This table covers 6 crystals of space group Fm-3m that contain oxygen. For each crystal it gives the minimum optical phonon frequency, elastic constant C11, lattice parameter a and shear modulus. The values come from calculations with PET-OMat-S, run in UPET.

```
crystal    min. optical phonon at Γ (cm⁻¹)  C11 (GPa)  a (Å)  shear modulus (GPa)
Ba2MgTeO6                              118     170.26   8.24                68.09
BaSrRu2O6                             -139     238.64   8.02                67.23
Sr2FeSeO6                             -105     198.26   7.87                66.36
MnCo6O8                                113     223.76   8.55                61.36
Ba2LaNbO6                             -133     231.63   8.78                43.63
CaRu2GeO6                             -281     238.11   7.82                41.56
```

In most cases, the crystal with the higher minimum optical phonon frequency has the lower elastic constant C11. BaSrRu2O6 and CaRu2GeO6 form an exception. BaSrRu2O6 has the higher minimum optical phonon frequency of the two, with -139 cm⁻¹ against -281 cm⁻¹. Its elastic constant C11, however, is higher, with 238.64 GPa against 238.11 GPa. The highest minimum optical phonon frequency belongs to Ba2MgTeO6. The lowest minimum optical phonon frequency belongs to CaRu2GeO6.

A negative number in the phonon table does not describe a real vibration. It stands for an imaginary frequency. An imaginary frequency indicates that this form of the structure is not stable.